## Formation energy, longitudinal speed of sound, elastic constant C44 and elastic constant C11 for crystals that contain gallium

Listed: 7 crystals that contain gallium, with their formation energy, longitudinal speed of sound, elastic constant C44 and elastic constant C11 from PBE calculations in the unnamed code.

\begin{tabular}{lrrrr}
\hline
crystal & formation energy (eV/atom) & longitudinal speed of sound (km/s) & C44 (GPa) & C11 (GPa) \\
\hline
GaInSe3 (R-3) & -0.425 & 3.743 & 10.0 & 92.10 \\
Ga2O3 (R-3c) & -1.794 & 7.136 & 70.9 & 351.76 \\
GaSb (zinc blende) & -0.164 & 3.956 & 36.0 & 71.93 \\
Ga7Sb3As4 (R3) & -0.250 & 4.280 & 29.3 & 99.99 \\
Al5GaP6 (P31m) & -0.598 & 7.441 & 38.1 & 149.38 \\
Al3GaO6 (R3) & -2.679 & 9.313 & 110.4 & 422.10 \\
Ga3InN4 (P3m1) & -0.246 & 6.564 & 69.6 & 270.96 \\
\hline
\end{tabular}

Formation energy: maximum -0.164 eV/atom (GaSb), minimum -2.679 eV/atom (Al3GaO6). The elastic constant C11 tends to be lower where the formation energy is higher. An exception: the formation energy of Ga3InN4 is higher than that of GaInSe3 (-0.246 eV/atom against -0.425 eV/atom), but its elastic constant C11 is higher (270.96 GPa against 92.10 GPa). Similar formation energy, different elastic constant C11: Ga7Sb3As4 has -0.250 eV/atom and 99.99 GPa, Ga3InN4 has -0.246 eV/atom and 270.96 GPa.